The density, density of states near the Fermi level and volume per atom shown here were obtained from RPBE calculations in SIESTA for 9 crystals of space group Cmmm.

```
crystal     density (g/cm³)  DOS within 0.2 eV of the Fermi level (states/eV per atom)  volume per atom (Å³)
WMo                    14.3                                                       0.54                16.218
Co3Ru                   9.5                                                       1.41                12.117
HfWO4                   9.5                                                       0.79                12.435
HfTaCo4Si4              8.8                                                       0.51                13.316
Al2W                    8.5                                                       0.65                15.424
TaAl2                   7.9                                                       0.46                16.366
TaCrO4                  7.3                                                       0.06                11.249
HfTiCo4Si4              7.1                                                       0.57                13.415
SrCu2O3                 5.0                                                       0.34                14.424
```

- TaAl2 had the largest volume per atom of all the crystals, 16.366 Å³, whereas the volume per atom of TaCrO4 was the smallest, 11.249 Å³.
- No clear relation between volume per atom and density of states near the Fermi level could be seen in this table.
- For the 3 crystals that contain oxygen, the mean volume per atom came to 12.703 Å³, compared with 14.476 Å³ for all the others.